The table lists 16 films that contain cobalt together with their work function, surface energy and net spin moment per atom, as calculated with PBE in GPAW.

| crystal | crystal structure | film | work function (eV) | surface energy (J/m²) | net moment per atom (μB) |
|---|---|---|---|---|---|
| CoNiPt2(110) | Pmmm | 6.5 Å | 5.2 | 1.697 | 0.905 |
| Co3Ir(0001) | P6_3/mmc | 4.1 Å | 5.1 | 2.072 | 1.546 |
| FeCoNi(001) | P2/m | 12.3 Å | 4.9 | 2.052 | 1.671 |
| Co2Cu(001) | P2/m | 18.5 Å | 4.9 | 1.601 | 1.137 |
| Co2Si(010) | Pnma | 3.7 Å | 4.8 | 2.096 | 0.814 |
| Fe3Co2Ni(110) | P4/mmm | 8.1 Å | 4.8 | 2.032 | 2.098 |
| Fe3Co(010) | Cmmm | 4.0 Å | 4.8 | 2.329 | 2.496 |
| CoRhAs(010) | Pnma | 7.6 Å | 4.8 | 1.478 | 0.249 |
| Al2CoRh(110) | P4/mmm | 4.2 Å | 4.7 | 2.036 | 0.236 |
| FeCoN(100) | Pmn2_1 | 5.6 Å | 4.6 | 1.573 | 0.807 |
| CoCu2(110) | fluorite | 9.8 Å | 4.5 | 1.080 | 0.610 |
| SrCoNiAs2(100) | I-4m2 | 4.0 Å | 4.5 | 0.739 | 0.151 |
| ZnCo(10-10) | NiAs type | 9.0 Å | 4.5 | 1.144 | 0.682 |
| CoRh(11-20) | WC type | 8.0 Å | 4.4 | 2.284 | 1.352 |
| Fe2Co(110) | Cmme | 3.5 Å | 4.3 | 2.457 | 2.494 |
| FeCoB(010) | Pbcm | 5.0 Å | 3.8 | 3.113 | 1.129 |

The surface energy is highest for FeCoB(010) and lowest for SrCoNiAs2(100), with values of 3.113 J/m² and 0.739 J/m². On the whole, the net spin moment per atom follows the surface energy upward, although some crystals may not fit the trend. A case that breaks the pattern is FeCoB(010) next to Fe3Co2Ni(110). Its surface energy is higher, 3.113 J/m² compared with 2.032 J/m², and still its net spin moment per atom is smaller, 1.129 μB compared with 2.098 μB.